### Table of volumes per atom: crystals of space group P2_1/c

Calculated with PBE in VASP 6.6.1: volumes per atom of 15 crystals of space group P2_1/c. No calculation went into the mean atomic mass. It is taken from the formula.

| crystal | mean atomic mass (u) | volume per atom (Å³) |
|---|---|---|
| DyBe | 85.76 | 19.55 |
| GaO2 | 33.91 | 10.48 |
| BeCdS4 | 41.61 | 17.73 |
| HfO2 | 70.16 | 11.67 |
| ZnS | 48.72 | 21.22 |
| Mg | 24.30 | 23.11 |
| P | 30.97 | 21.29 |
| LiCl | 21.20 | 16.76 |
| ZrO2 | 41.07 | 12.00 |
| TaBiO | 135.31 | 20.09 |
| Na | 22.99 | 36.70 |
| TiO2 | 26.62 | 9.95 |
| Ta2F | 126.97 | 17.14 |
| B | 10.81 | 6.38 |
| Si | 28.09 | 17.59 |

The volume per atom ranges from 6.38 Å³ for B to 36.70 Å³ for Na. In this table, volume per atom and mean atomic mass show no clear relation. No steady trend in volume per atom appears down the group: TiO2 9.95 Å³, ZrO2 12.00 Å³, HfO2 11.67 Å³.

Volumes from PBE tend to be slightly too large, which makes densities slightly too low.